Computed distance to the site's neighbours and change in volume per atom for point defects in crystals that contain tellurium

I've put the distance to the site's neighbours and change in volume per atom of 7 point defects in crystals that contain tellurium into the table below. The figures come from r2SCAN+D3(BJ) calculations run in VASP 6.6.1.

| crystal | crystal structure | defect | mean distance to neighbours (Å) | change in volume (%) |
|---|---|---|---|---|
| Te | P3_221 | 11.1% Sb | 2.87 | -3.32 |
| W4Te3Se5 | P3m1 | 6.67% P | 2.39 | -0.56 |
| Mo4TeSe5S2 | P3m1 | P-doped, cell of 36 atoms | 2.42 | -0.47 |
| TiTe2 | CdI2 type | V-doped, cell of 27 atoms | 2.75 | -0.46 |
| TiMoTe2Se2 | P3m1 | Br-doped, cell of 24 atoms | 2.65 | 0.33 |
| As2TeC2 | P-3m1 | I-doped, cell of 35 atoms | 2.41 | 0.50 |
| HfTaTe2S2 | P3m1 | 12.5% Br | 2.86 | 0.52 |

Te with 11.1% Sb has the largest distance to the site's neighbours in the table, at 2.87 Å, and W4Te3Se5 with 6.67% P the smallest, at 2.39 Å. There is no obvious link between the distance to the site's neighbours and the change in volume per atom here. Although Te with 11.1% Sb and HfTaTe2S2 with 12.5% Br share nearly the same distance to the site's neighbours, 2.87 Å against 2.86 Å, the change in volume per atom of Te with 11.1% Sb is -3.32 % and that of HfTaTe2S2 with 12.5% Br is 0.52 %, a clear difference. Split the table into the 3 crystals that contain selenium and the rest, and the mean distance to the site's neighbours is 2.49 Å in the first group and 2.72 Å in the second.